## Crystals of four elements: mean nearest-neighbour distance and density

This table holds calculated mean nearest-neighbour distance and density for 12 crystals of four elements. The method was SevenNet-l3i5, and the program was SevenNet 0.13.0. Mean atomic mass is a property of the formula, not an output of the calculations.

```json
[
  {"crystal": "CaCuSO", "structure": "Pmmm", "mean nearest-neighbour distance (Å)": 2.2589, "density (g/cm³)": 3.87, "mean atomic mass (u)": 37.9},
  {"crystal": "ZrSiGe2O6", "structure": "Amm2", "mean nearest-neighbour distance (Å)": 1.8242, "density (g/cm³)": 4.55, "mean atomic mass (u)": 36.1},
  {"crystal": "ScGa2BN4", "structure": "Pm", "mean nearest-neighbour distance (Å)": 1.7828, "density (g/cm³)": 4.77, "mean atomic mass (u)": 31.4},
  {"crystal": "TaNbAl2O8", "structure": "Cm", "mean nearest-neighbour distance (Å)": 1.8818, "density (g/cm³)": 5.18, "mean atomic mass (u)": 38.0},
  {"crystal": "ScZn2InO5", "structure": "P6_3/mmc", "mean nearest-neighbour distance (Å)": 2.0227, "density (g/cm³)": 5.25, "mean atomic mass (u)": 41.2},
  {"crystal": "Al3GaTe3Se", "structure": "Immm", "mean nearest-neighbour distance (Å)": 2.7792, "density (g/cm³)": 5.28, "mean atomic mass (u)": 76.6},
  {"crystal": "AlGaCu2O4", "structure": "P-3m1", "mean nearest-neighbour distance (Å)": 1.8969, "density (g/cm³)": 5.55, "mean atomic mass (u)": 36.0},
  {"crystal": "ScGaIn2O6", "structure": "P-6m2", "mean nearest-neighbour distance (Å)": 2.0581, "density (g/cm³)": 5.79, "mean atomic mass (u)": 44.0},
  {"crystal": "Ba2TaAlO6", "structure": "P4/mmm", "mean nearest-neighbour distance (Å)": 2.1543, "density (g/cm³)": 7.22, "mean atomic mass (u)": 57.9},
  {"crystal": "ScNbPb2O6", "structure": "Pmm2", "mean nearest-neighbour distance (Å)": 2.0593, "density (g/cm³)": 7.48, "mean atomic mass (u)": 64.8},
  {"crystal": "HfTiNiSi2", "structure": "I-4m2", "mean nearest-neighbour distance (Å)": 2.4919, "density (g/cm³)": 7.50, "mean atomic mass (u)": 68.2},
  {"crystal": "TiTaNbC3", "structure": "P3m1", "mean nearest-neighbour distance (Å)": 2.2115, "density (g/cm³)": 9.01, "mean atomic mass (u)": 59.6}
]
```

- In most cases, where the mean nearest-neighbour distance is larger, the mean atomic mass is higher.
- The trend fails for CaCuSO against ScGaIn2O6. Mean nearest-neighbour distance: 2.2589 Å and 2.0581 Å. Mean atomic mass: 37.9 u and 44.0 u. The mean atomic mass of CaCuSO is lower despite the larger mean nearest-neighbour distance.
- The mean nearest-neighbour distance hardly separates ScZn2InO5 (2.0227 Å) from ScNbPb2O6 (2.0593 Å). The mean atomic mass does, at 41.2 u and 64.8 u.